Table of maximum shift of a host atom, outward shift of the neighbours and defect formation energy for point defects in crystals that contain aluminium

The following table gives the maximum shift of a host atom, outward shift of the neighbours and defect formation energy for 8 point defects in crystals that contain aluminium. The values are results of PBEsol calculations run in the unnamed code.

```
crystal     crystal structure                                             defect  max. shift of a host atom (Å)  mean outward shift of neighbours (Å)  defect formation energy (eV)
TiNbAl12W2               Pmmm   W-on-Al antisite (site 1 of 6), cell of 32 atoms                          0.027                                −0.009                         1.128
TaNb3Al12                P2/m  Ta-on-Al antisite (site 3 of 6), cell of 32 atoms                          0.058                                −0.001                         1.818
AlInIr6                P4/mmm                       In vacancy, cell of 31 atoms                          0.128                                −0.101                         2.187
AlIn6Sb7                   R3  Al-on-In antisite (site 2 of 2), cell of 42 atoms                          0.132                                −0.124                        −0.037
AlGaInSb3                  Cm                Ga-on-In antisite, cell of 36 atoms                          0.143                                −0.127                        −0.045
AlIn2AsP2                  Cm                In-on-Al antisite, cell of 36 atoms                          0.149                                 0.139                         0.694
Li3AlGa2O6                 Cm          O vacancy (site 2 of 4), cell of 35 atoms                          0.347                                 0.112                         2.983
Sc2AlGaN4                 I-4                       Al vacancy, cell of 31 atoms                          0.505                                 0.497                         9.505
```

Among the entries, the Al vacancy in Sc2AlGaN4 has the highest defect formation energy, at 9.505 eV, and the Ga-on-In antisite in AlGaInSb3 has the lowest defect formation energy, at −0.045 eV. Ordering the crystals by defect formation energy shows that the outward shift of the neighbours mostly follows. Those with a higher defect formation energy usually have a larger outward shift of the neighbours. Against this tendency, the In vacancy in AlInIr6 has a higher defect formation energy than the In-on-Al antisite in AlIn2AsP2 (2.187 eV and 0.694 eV) but a smaller outward shift of the neighbours (−0.101 Å and 0.139 Å). For the rest of the table the mean defect formation energy is 3.859 eV, whereas for the 4 crystals that contain indium it is 0.700 eV. Only neutral defects are treated, and the pure elements serve as the reservoir for exchanged atoms.